VASP calculations at the PBEsol level provide the mean nearest-neighbour distance, density and formation energy listed here for 8 crystals of three elements. The column for mean atomic mass is derived from the formula alone.

| crystal | mean nearest-neighbour distance (Å) | density (g/cm³) | formation energy (eV/atom) | mean atomic mass (u) |
|---|---|---|---|---|
| ScAlO3 (I4/mcm) | 1.91 | 4.27 | -3.2130 | 24 |
| Ge4P5N3 (R3) | 1.93 | 4.85 | 0.1620 | 41 |
| SrSnO3 (P6_3/mmc) | 2.23 | 5.65 | -2.0286 | 51 |
| LiAgTe (P4/nmm) | 2.83 | 6.66 | -0.4457 | 81 |
| GePb2Se3 (P-3m1) | 2.93 | 7.71 | -0.4198 | 121 |
| TiNb5N6 (R32) | 2.17 | 8.06 | -1.4514 | 50 |
| MnNi2Ge (Heusler) | 2.48 | 8.70 | -0.2427 | 61 |
| ZrTaB2 (P4/mmm) | 2.35 | 9.43 | -0.5459 | 73 |

Of all entries, GePb2Se3 has the largest mean nearest-neighbour distance, at 2.93 Å, and ScAlO3 the smallest, at 1.91 Å. Where the mean atomic mass is higher, the mean nearest-neighbour distance tends to be larger too. One exception is ZrTaB2: its mean atomic mass is higher than that of MnNi2Ge (73 u against 61 u), yet its mean nearest-neighbour distance is smaller (2.35 Å against 2.48 Å).